This table holds calculated lattice parameter a and lattice parameter b for 10 crystals of space group P-1 that contain antimony. The method is PBEsol, and the program is VASP.

| crystal | a (Å) | b (Å) |
|---|---|---|
| NaSb3H2O9 | 7.586 | 7.86 |
| In2AuSb2 | 6.499 | 6.55 |
| CsSb2Se4 | 6.465 | 7.09 |
| ReSb4 | 6.340 | 7.05 |
| RhSb2Se8 | 6.233 | 6.27 |
| Rh2SbSe8 | 6.072 | 6.15 |
| Ca2MgSb2H4O10 | 5.794 | 6.13 |
| Fe2SbAsS2 | 5.724 | 5.83 |
| Sb4S5O5 | 5.167 | 5.23 |
| TiNbSbO6 | 4.825 | 5.50 |

The lattice parameter a ranges from 4.825 Å for TiNbSbO6 up to 7.586 Å for NaSb3H2O9. Crystals with a larger lattice parameter a mostly have a larger lattice parameter b too. Compare In2AuSb2 and CsSb2Se4. The lattice parameter a of In2AuSb2 is larger, 6.499 Å against 6.465 Å, but its lattice parameter b is smaller: 6.55 Å against 7.09 Å.